## Computed formation energy, density and volume per atom: crystals that contain selenium

We calculated the formation energy, density and volume per atom for 9 crystals that contain selenium and collected the results in the table below. The method was PBE+D3(BJ), and the program was GPAW. The mean atomic mass in the table was not a result of the calculations. It followed directly from the chemical formula. It is worth keeping in mind that these calculations said nothing about whether every crystal here can be made. Some are known only on paper.

```json
[
  {"crystal": "Al2AsPSe4S4", "structure": "P-4", "formation energy (eV/atom)": -0.4326, "density (g/cm³)": 3.301, "volume per atom (Å³)": 25.3, "mean atomic mass (u)": 50.3},
  {"crystal": "Si2Se3S", "structure": "Cm", "formation energy (eV/atom)": -0.4636, "density (g/cm³)": 3.439, "volume per atom (Å³)": 26.2, "mean atomic mass (u)": 54.2},
  {"crystal": "Sn5Se2S8", "structure": "P3m1", "formation energy (eV/atom)": -0.5117, "density (g/cm³)": 4.847, "volume per atom (Å³)": 23.0, "mean atomic mass (u)": 67.2},
  {"crystal": "ZrSeS", "structure": "R3m", "formation energy (eV/atom)": -1.3619, "density (g/cm³)": 4.915, "volume per atom (Å³)": 22.8, "mean atomic mass (u)": 67.4},
  {"crystal": "VSeS", "structure": "P6_3mc", "formation energy (eV/atom)": -0.8480, "density (g/cm³)": 5.020, "volume per atom (Å³)": 17.9, "mean atomic mass (u)": 54.0},
  {"crystal": "VPSe4", "structure": "P-6m2", "formation energy (eV/atom)": -0.2220, "density (g/cm³)": 5.523, "volume per atom (Å³)": 19.9, "mean atomic mass (u)": 66.3},
  {"crystal": "Mo3Se2S4", "structure": "P1", "formation energy (eV/atom)": -0.9082, "density (g/cm³)": 5.867, "volume per atom (Å³)": 18.1, "mean atomic mass (u)": 63.8},
  {"crystal": "TiPtSe2S2", "structure": "P2/m", "formation energy (eV/atom)": -0.7601, "density (g/cm³)": 6.534, "volume per atom (Å³)": 19.7, "mean atomic mass (u)": 77.5},
  {"crystal": "Hf3VSe4S4", "structure": "P-3m1", "formation energy (eV/atom)": -1.3288, "density (g/cm³)": 6.574, "volume per atom (Å³)": 21.7, "mean atomic mass (u)": 85.9}
]
```

Of all the crystals, Hf3VSe4S4 had the highest density (6.574 g/cm³), while Al2AsPSe4S4 had the lowest (3.301 g/cm³). The density and the volume per atom tended to move in opposite directions. Crystals whose density was higher mostly had a volume per atom that was smaller.

Not all crystals followed this. Compared with VSeS, Hf3VSe4S4 had a higher density, 6.574 g/cm³ against 5.020 g/cm³, and still a larger volume per atom, 21.7 Å³ against 17.9 Å³. We found that Hf3VSe4S4 had both the larger volume per atom and the higher density. The heavier atoms of Hf3VSe4S4 accounted for this: their mean mass was 85.9 u, compared with 54.0 u for VSeS. Dividing mean atomic mass by volume per atom gives density, so the mass difference decided the result.